## The net spin moment per atom, volume per atom and density of states near the Fermi level of crystals of space group Fm-3m

This table gives the net spin moment per atom, volume per atom and density of states near the Fermi level of 13 crystals of space group Fm-3m. The figures were calculated, using PBEsol within Quantum ESPRESSO.

| crystal | net moment per atom (μB) | volume per atom (Å³) | DOS within 0.2 eV of the Fermi level (states/eV per atom) |
|---|---|---|---|
| Fe3Sn | 1.58 | 13.0 | 0.828 |
| Mg2FeF6 | 0.49 | 11.5 | 0.845 |
| Sr2FeMoSe6 | 0.47 | 23.7 | 0.873 |
| Cs2MnTlF6 | 0.40 | 18.9 | 0.346 |
| K2LiMnF6 | 0.40 | 12.6 | 0.439 |
| K2MnAgF6 | 0.40 | 15.3 | 0.201 |
| AlRu3 | 0.32 | 13.6 | 0.950 |
| Ba2CoMoO6 | 0.30 | 12.8 | 0.426 |
| Cr3Si | 0.24 | 11.2 | 0.844 |
| Rb2KVF6 | 0.20 | 17.2 | 0.755 |
| Ba2NiMoSe6 | 0.07 | 23.8 | 0.851 |
| Ba2MgReO6 | 0.07 | 13.0 | 0.462 |
| Sr2TiReO6 | 0.02 | 11.9 | 0.409 |

Knowing the net spin moment per atom of a crystal here tells us little about its density of states near the Fermi level. The density of states near the Fermi level ranges from 0.201 states/eV per atom for K2MnAgF6 up to 0.950 states/eV per atom for AlRu3. Averaged over the 3 crystals that contain manganese, the density of states near the Fermi level is 0.329 states/eV per atom. For the remaining crystals it is 0.724 states/eV per atom.